Using VASP at the r2SCAN level, we calculated the density, formation energy, density of states near the Fermi level and volume per atom of 10 crystals of space group Fmm2. The values are listed below. These results do not show whether each crystal can be made, and a number of them are purely hypothetical.

```
crystal     density (g/cm³)  formation energy (eV/atom)  DOS within 0.2 eV of the Fermi level (states/eV per atom)  volume per atom (Å³)
NbAl5AgW2               8.1                        0.00                                                        0.5                 15.93
Nb3W2Mo2               11.9                       -0.03                                                        0.6                 16.67
NbWMo                  12.6                       -0.07                                                        0.5                 16.42
Al3Cu2Ag                5.9                       -0.07                                                        0.3                 14.74
Al3NiCu2                5.5                       -0.14                                                        0.4                 13.37
Zr5HfAgAu2             10.0                       -0.35                                                        0.5                 21.02
Cs4Si3Te3               3.8                       -0.48                                                        0.3                 43.34
Al4TeSeS2               3.1                       -0.49                                                        0.1                 24.96
Cs4Si3Se3               3.7                       -0.60                                                        0.3                 38.29
Cs4Si3S3                3.3                       -0.63                                                        0.3                 35.82
```

Crystals with a higher density of states near the Fermi level tend to have a higher density as well, although the trend is not perfect. The trend does not hold everywhere. Compare Nb3W2Mo2 and NbWMo, with a density of states near the Fermi level of 0.6 states/eV per atom and 0.5 states/eV per atom respectively. Although Nb3W2Mo2 has the higher density of states near the Fermi level, its density of 11.9 g/cm³ is lower than the 12.6 g/cm³ found for NbWMo.